## Crystals of space group I-42m: band gaps

The table holds calculated band gaps. It covers 14 crystals of space group I-42m. The calculations used LAK in VASP. The geometries come from an earlier relaxation with r2SCAN. The mean atomic mass is not a calculated result. It follows from the formula.

| crystal | mean atomic mass (u) | band gap (eV) |
|---|---|---|
| SrAl2SnO6 | 35.63 | 1.73 |
| BaZrAl2O6 | 37.85 | 3.46 |
| Al2SnPbO6 | 47.59 | 1.00 |
| LaAl2BiO6 | 49.78 | 3.28 |
| Ga4AsPN2 | 51.60 | 0.00 |
| AlGaAg2S4 | 55.09 | 1.95 |
| ZrHf3O8 | 62.89 | 5.19 |
| ZnCu2GeSe4 | 72.62 | 0.37 |
| TiCdCu2Se4 | 75.41 | 0.82 |
| CdCu2SnSe4 | 84.26 | 0.20 |
| GaIn3Se4 | 91.26 | 0.43 |
| Au3AsS4 | 99.26 | 0.00 |
| In4GeBi2Te | 134.68 | 0.00 |
| TlAgHg2Te4 | 152.98 | 0.00 |

Split the table. The 5 crystals that contain oxygen average 2.93 eV in band gap. The others average 0.42 eV. In most cases a higher mean atomic mass goes with a smaller band gap. This is a tendency, not a law.

Compare GaIn3Se4 and Ga4AsPN2. The mean atomic mass of GaIn3Se4 is higher: 91.26 u against 51.60 u. But its band gap is larger: 0.43 eV against 0.00 eV. Likewise, the mean atomic mass of ZrHf3O8, 62.89 u, is higher than that of SrAl2SnO6, 35.63 u. The band gap of ZrHf3O8 is larger, however: 5.19 eV compared with 1.73 eV.